### Table of distance to the site's neighbours and change in volume per atom for zinc-doped crystals that contain silicon

The following table holds results for 7 zinc-doped crystals that contain silicon, namely their distance to the site's neighbours and change in volume per atom. These were computed with PBEsol in Quantum ESPRESSO.

| crystal | crystal structure | defect | mean distance to neighbours (Å) | change in volume (%) |
|---|---|---|---|---|
| Hg6Si2O7 | C2/m | Zn-doped, cell of 30 atoms | 1.9198 | -0.583 |
| WSiGe | I4mm | Zn-doped, cell of 27 atoms | 2.6619 | -0.126 |
| Li2MgSi | P-43m | Zn-doped, cell of 32 atoms | 2.5945 | -0.095 |
| Ti3IrSi4 | Pm | Zn-doped, cell of 32 atoms | 2.5738 | 0.296 |
| Ba3SrSi8 | R32 | Zn-doped, cell of 24 atoms | 2.4444 | 0.337 |
| ZrCuSiP | P4/nmm | Zn-doped, cell of 32 atoms | 2.4796 | 1.001 |
| Co2NiSi6 | P-3m1 | Zn-doped, cell of 36 atoms | 2.4463 | 1.583 |

There is no clear connection here between the distance to the site's neighbours and the change in volume per atom. The change in volume per atom ranges from -0.583 % for Zn-doped Hg6Si2O7 to 1.583 % for Zn-doped Co2NiSi6.